The table below lists the outward shift of the neighbours, maximum shift of a host atom and defect formation energy of 12 nitrogen vacancies, all calculated with SevenNet-0 in SevenNet.

| crystal | crystal structure | defect | mean outward shift of neighbours (Å) | max. shift of a host atom (Å) | defect formation energy (eV) |
|---|---|---|---|---|---|
| WMoN2 | Pmc2_1 | N vacancy (next to 2 Mo and 4 W), cell of 31 atoms | 0.0 | 0.06 | 1.732 |
| HfNbN2 | P-6m2 | N vacancy, cell of 35 atoms | 0.0 | 0.06 | 2.670 |
| SiGeN2O | P2_1 | N vacancy (next to 1 Ge and 2 Si), cell of 29 atoms | -0.1 | 0.26 | 3.955 |
| HfNbCN | P3m1 | N vacancy, cell of 35 atoms | 0.0 | 0.12 | 2.138 |
| ScAl5N6 | Cm | N vacancy (site 1 of 6), cell of 35 atoms | 0.0 | 0.10 | 5.128 |
| Sc3InN4 | R-3m | N vacancy (next to 3 In and 3 Sc), cell of 31 atoms | 0.0 | 0.10 | 2.207 |
| Si5GeN8 | Pm | N vacancy (site 6 of 8), cell of 27 atoms | -0.1 | 0.13 | 5.508 |
| Al5GaN6 | Cm | N vacancy (site 3 of 6), cell of 35 atoms | 0.0 | 0.02 | 6.093 |
| Ca2BrN | R-3m | N vacancy, +2.25% biaxial strain in the (0001) plane, cell of 27 atoms | 0.2 | 0.24 | 2.918 |
| Sc2InBiN4 | P4/mmm | N vacancy (next to 2 In and 4 Sc), cell of 31 atoms | -0.1 | 0.74 | 2.003 |
| Si3N4 | P6_3/m | N vacancy (site 1 of 2), cell of 27 atoms | -0.1 | 0.12 | 3.424 |
| AlGa4InN6 | P3m1 | N vacancy (site 2 of 6), cell of 35 atoms | -0.1 | 0.12 | 4.005 |

- In this table the defect formation energy and the outward shift of the neighbours are not related in any clear way.
- The mean defect formation energy is 5.075 eV for the 3 crystals that contain aluminium and 2.951 eV for those that do not.
- The highest defect formation energy belongs to the N vacancy in Al5GaN6 (6.093 eV). The lowest defect formation energy belongs to the N vacancy in WMoN2 (1.732 eV).

We treat the defects as neutral and take their energies relative to the pure elements, with which the atoms are exchanged.